## Calculated longitudinal speed of sound, Poisson's ratio, Young's modulus and Debye temperature for crystals of three elements

The following longitudinal speed of sound, Poisson's ratio, Young's modulus and Debye temperature of 11 crystals of three elements were calculated with SIESTA at the PBEsol+D3 level.

| crystal | structure | longitudinal speed of sound (km/s) | Poisson's ratio | Young's modulus (GPa) | elastic Debye temperature (K) |
|---|---|---|---|---|---|
| MgCdTe2 | R3m | 3.42 | 0.3709 | 32.1 | 162 |
| Mg2TeSe | Pmn2_1 | 4.10 | 0.3745 | 33.6 | 200 |
| Mg3Te2S | I-4m2 | 4.31 | 0.3784 | 34.7 | 209 |
| Zn3Te2S | I-4m2 | 4.35 | 0.3516 | 65.1 | 241 |
| In3AsP2 | C222_1 | 4.50 | 0.3028 | 75.8 | 268 |
| Ga3InAs4 | P-43m | 4.71 | 0.2736 | 95.2 | 302 |
| Ga2SbP | P-4m2 | 4.89 | 0.2599 | 98.4 | 319 |
| CaCdF4 | Pmmn | 5.42 | 0.3366 | 93.0 | 381 |
| LiZnN | half-Heusler | 6.44 | 0.1927 | 192.8 | 620 |
| Al3AsP2 | Imm2 | 7.01 | 0.2769 | 110.0 | 466 |
| Mg4SeO3 | Pm-3m | 7.69 | 0.1963 | 198.4 | 668 |

Where the Debye temperature is higher, the longitudinal speed of sound is mostly higher too. Compare LiZnN with Al3AsP2: the Debye temperature is 620 K against 466 K, while the longitudinal speed of sound is 6.44 km/s against 7.01 km/s, so the longitudinal speed of sound of LiZnN is lower despite its higher Debye temperature.